We ran LDA calculations in Quantum ESPRESSO 7.5 on 14 crystals of four elements, and what you see in the table are the resulting volume per atom, density and net spin moment per atom.

```
crystal	structure	volume per atom (Å³)	density (g/cm³)	net moment per atom (μB)
CrAgTeSe	R3m	21.625	7.03	0.755
LiNbCrO4	Imma	10.203	5.02	0.346
Mg4CdCuO6	P2/m	9.749	5.24	0.083
La2AlFeO6	Fm-3m	10.454	7.25	0.100
TiMnPb2O6	P4/mmm	11.274	9.03	0.299
Mg4CdNiO6	P2/m	9.579	5.26	0.167
Sr2CaRu3O9	Cmmm	11.461	6.40	0.170
CrAgTeS	R3m	19.947	6.65	0.747
Ca2TiMnO6	P4/mmm	10.498	4.41	0.299
CrCdFeCo	F-43m	13.035	8.89	1.713
Mn2CrGaN	P4/mmm	10.231	7.97	0.412
TaNbV2O8	Pm	10.509	6.63	0.281
CaTaCo5Ni5	Cmm2	11.964	9.36	0.640
LiLaVAs2	Pmmm	18.450	6.24	0.343
```

So net spin moment per atom and volume per atom tend to rise together, and a larger net spin moment per atom generally means a larger volume per atom. Not every crystal fits, though. LiNbCrO4 has a net spin moment per atom of 0.346 μB against 0.170 μB for Sr2CaRu3O9, but its volume per atom, at 10.203 Å³, is smaller than the 11.461 Å³ of Sr2CaRu3O9. Averaged over the 8 crystals that contain oxygen, the net spin moment per atom is 0.218 μB, while the others come to 0.768 μB.

It is worth keeping in mind that some of these crystals exist only on paper. The calculations say nothing about whether each one can actually be made.